Point defects in crystals that contain tellurium: change in volume per atom and distance to the site's neighbours

The table below gives the change in volume per atom and distance to the site's neighbours of 15 point defects in crystals that contain tellurium, calculated with PBE+D3(BJ) in the unnamed plane-wave code.

| crystal | crystal structure | defect | change in volume (%) | mean distance to neighbours (Å) |
|---|---|---|---|---|
| PtSnTe4 | P2/m | Sb-doped, cell of 24 atoms | 0.2 | 3.0031 |
| BiSbTe2Se | R3m | 7.69% As | 0.0 | 2.9676 |
| Hf3TeSe4S | P3m1 | Sb-doped, cell of 36 atoms | −0.5 | 2.9544 |
| Sb4Te3Se3 | C2/m | 16.7% Cl | 1.7 | 2.9275 |
| In4Te2SeS | P3m1 | 12.5% Bi, −3% biaxial strain in the (0001) plane | 0.7 | 2.9254 |
| W2Te3Se | Pm | 12.5% Nb | −0.3 | 2.8129 |
| BiSb3Te3S3 | R3m | Sn-doped, cell of 30 atoms | −0.5 | 2.7952 |
| NbWTe4 | Cm | I-doped, cell of 36 atoms | 0.3 | 2.7678 |
| Bi4Te3 | R-3m | P-doped, cell of 28 atoms | −1.9 | 2.7672 |
| Ga3InTeSe3 | P3m1 | Br-doped, −0.75% biaxial strain in the (0001) plane, cell of 32 atoms | −0.6 | 2.6584 |
| Ti4Te3Se3S2 | P3m1 | Br-doped, cell of 36 atoms | −0.5 | 2.6411 |
| WMo2SnTe8 | Pm | As-doped, cell of 24 atoms | −1.7 | 2.6039 |
| Ga2TeSe | R3m | 7.69% As, −0.5% biaxial strain in the (0001) plane | −1.3 | 2.4680 |
| GaTlTeSe | P-6m2 | As-doped, cell of 32 atoms | −2.0 | 2.4621 |
| BiSb3Te4S2 | R3m | N-doped, cell of 30 atoms | −1.9 | 2.2758 |

Crystals with a larger change in volume per atom tend, on the whole, to have a larger distance to the site's neighbours as well. One departure from the trend involves I-doped NbWTe4 and Sb-doped Hf3TeSe4S. The change in volume per atom is 0.3 % for I-doped NbWTe4 and −0.5 % for Sb-doped Hf3TeSe4S, whereas the distance to the site's neighbours is 2.7678 Å and 2.9544 Å respectively, so the distance to the site's neighbours of I-doped NbWTe4 is smaller despite its larger change in volume per atom. Of the crystals listed, Sb4Te3Se3 with 16.7% Cl has the largest change in volume per atom, at 1.7 %, and As-doped GaTlTeSe the smallest change in volume per atom, at −2.0 %.